We calculated the density and mean nearest-neighbour distance of 13 crystals with the fcc structure. The calculations used TPSS and were run in VASP.

```
crystal,density (g/cm³),mean nearest-neighbour distance (Å)
Y,4.64,3.558
Ti,4.68,2.885
Sn,7.26,3.374
Cr,7.51,2.533
Nb,8.35,2.967
Co,9.24,2.465
Ag,10.47,2.892
Pb,11.17,3.519
Th,12.15,3.553
Ru,12.37,2.677
Ta,16.23,2.969
W,18.76,2.845
Pt,21.11,2.789
```

- Across these crystals, the mean nearest-neighbour distance says little about the density.
- At the top of the range in density is Pt, with 21.11 g/cm³. At the bottom is Y, with 4.64 g/cm³.
- With almost equal mean nearest-neighbour distances (3.558 Å and 3.553 Å), Y and Th still differ clearly in density: 4.64 g/cm³ against 12.15 g/cm³.